**Computed minimum optical phonon frequency, longitudinal speed of sound and maximum zone-centre phonon frequency without LO shift for crystals that contain oxygen**

Below are the calculated minimum optical phonon frequency, longitudinal speed of sound and maximum zone-centre phonon frequency without LO shift of 17 crystals that contain oxygen. All values come from MACE-MPA-0 calculations in MACE 0.3.16.

| crystal | structure | min. optical phonon at Γ (cm⁻¹) | longitudinal speed of sound (km/s) | max. phonon at Γ, no LO shift (cm⁻¹) |
|---|---|---|---|---|
| Ta2ZnCdO7 | Imma | -106 | 5.9 | 927.89 |
| Na2ZnSiO4 | C222_1 | 44 | 5.7 | 909.46 |
| Li2TiWO6 | R3 | 142 | 5.9 | 889.28 |
| TaIrO4 | Pmn2_1 | 41 | 5.5 | 718.88 |
| Sr2ZrSnO6 | C2/m | 75 | 6.6 | 715.83 |
| Ba3Hf2SnO9 | P4/mmm | 67 | 5.9 | 705.56 |
| NaLaSn2O6 | C2/m | 41 | 4.3 | 694.75 |
| Li6BiSbO8 | P2 | 98 | 5.4 | 643.74 |
| Ba2ZrNbO6 | Fm-3m | 93 | 6.4 | 642.11 |
| CuSnO3 | C2/m | 50 | 4.8 | 627.83 |
| BaSnSO6 | F-43m | 114 | 6.6 | 627.04 |
| KScNb2O6 | Amm2 | 42 | 6.8 | 610.85 |
| La2AlFeO6 | Fm-3m | -190 | 6.7 | 541.33 |
| La3PrCl4O4 | I4mm | 74 | 4.5 | 495.97 |
| KGdCo2O6 | P4/mmm | -60 | 6.1 | 495.60 |
| SrCaO2 | P-3m1 | 71 | 6.2 | 491.61 |
| Y3InO | Pm-3m | 113 | 4.7 | 315.93 |

The highest longitudinal speed of sound belongs to KScNb2O6 (6.8 km/s). The lowest belongs to NaLaSn2O6 (4.3 km/s). In this table, the maximum zone-centre phonon frequency without LO shift and the longitudinal speed of sound show no clear relation. For La3PrCl4O4 and SrCaO2, the maximum zone-centre phonon frequency without LO shift is 495.97 cm⁻¹ and 491.61 cm⁻¹, nearly the same, whereas the longitudinal speed of sound is 4.5 km/s and 6.2 km/s. Averaged over the 3 crystals that contain lanthanum, the longitudinal speed of sound is 5.2 km/s, compared with 5.9 km/s for the rest.

Negative entries in the phonon table denote imaginary frequencies. Their presence indicates that the structure is not stable in this form.